**Crystals that contain silver compared by basal-plane Drude plasma energy and density of states near the Fermi level**

Using PBEsol in VASP, we computed the basal-plane Drude plasma energy and density of states near the Fermi level of 12 crystals that contain silver. The table summarizes what came out.

| crystal | structure | basal-plane Drude plasma energy (eV) | DOS within 0.2 eV of the Fermi level (states/eV per atom) |
|---|---|---|---|
| TiGa2Ag | P4/mmm | 4.132 | 0.440 |
| SrCuAgGe2 | I-4m2 | 5.073 | 0.311 |
| SrAg5 | P6/mmm | 5.506 | 0.415 |
| Al2NiAg | R-3m | 6.347 | 0.373 |
| AlCu2Ag | R3m | 6.652 | 0.283 |
| AlAg | P3m1 | 6.920 | 0.279 |
| Al2Cu3Ag | P3m1 | 7.018 | 0.308 |
| InAg2Au | P-6m2 | 7.214 | 0.250 |
| Ag3Au | I4/mmm | 8.333 | 0.267 |
| Ag2Sn | R-3m | 8.363 | 0.289 |
| AgSn3 | P-3m1 | 8.845 | 0.494 |
| Al4Ag | I4/mmm | 9.884 | 0.326 |

Comparing the basal-plane Drude plasma energy column with the density of states near the Fermi level column, we find no clear pattern between the two. Of the crystals listed, AgSn3 has the highest density of states near the Fermi level (0.494 states/eV per atom) and InAg2Au has the lowest density of states near the Fermi level (0.250 states/eV per atom).